I calculated the shear modulus, density and bulk modulus of 21 crystals of space group Pmma with PET-OMat-S, using UPET, and collect the results in the table below. Unlike the other columns, the mean atomic mass is not a result of the calculations but is fixed by the formula.

\begin{tabular}{lrrrr}
\hline
crystal & shear modulus (GPa) & density (g/cm³) & bulk modulus (GPa) & mean atomic mass (u) \\
\hline
WMoN2 & 221 & 12.625 & 350.92 & 77.0 \\
TaNbCN & 149 & 11.279 & 306.14 & 75.0 \\
ZrWN2 & 157 & 11.180 & 284.03 & 75.8 \\
RuW & 77 & 15.757 & 281.78 & 142.5 \\
FeCoB2 & 140 & 7.202 & 274.43 & 34.1 \\
VWO5 & 106 & 6.369 & 215.83 & 45.0 \\
TiCo4Mo & 109 & 8.680 & 189.14 & 63.3 \\
FeCoNi2 & 93 & 8.781 & 180.18 & 58.0 \\
FeRuSi4 & 92 & 5.489 & 170.18 & 44.9 \\
NbVW2Si4Ge4 & 126 & 8.635 & 169.42 & 76.2 \\
Fe2CoPd & 54 & 9.038 & 166.47 & 69.3 \\
Al2CoNi & 48 & 6.019 & 164.51 & 42.9 \\
FeNi2Au & 55 & 11.835 & 158.54 & 92.6 \\
Pd2SiGe & 40 & 8.524 & 135.03 & 78.4 \\
NbPdSi2 & 56 & 6.932 & 133.57 & 63.9 \\
ZrTiGe2 & 40 & 6.600 & 110.90 & 71.1 \\
InNi2Sb & 38 & 8.403 & 103.79 & 88.5 \\
LiZnFe2As2 & 46 & 6.402 & 95.16 & 55.6 \\
LuInCo2 & 45 & 9.808 & 93.72 & 101.9 \\
Si4GeSn & 45 & 3.626 & 70.41 & 50.6 \\
SrGaSi & 34 & 4.255 & 48.29 & 61.8 \\
\hline
\end{tabular}

At 221 GPa, the shear modulus of WMoN2 is the highest in the table. The lowest shear modulus, 34 GPa, belongs to SrGaSi. The shear modulus and the bulk modulus broadly go together in this table. A higher shear modulus usually comes with a higher bulk modulus. An exception is NbVW2Si4Ge4: its shear modulus of 126 GPa is higher than that of RuW (77 GPa), but its bulk modulus is lower, 169.42 GPa compared with 281.78 GPa. The mean shear modulus is 176 GPa among the 3 crystals that contain nitrogen and 69 GPa among those that do not.

Calculations of this kind do not show whether all of these crystals can be made, and some of them exist only on paper.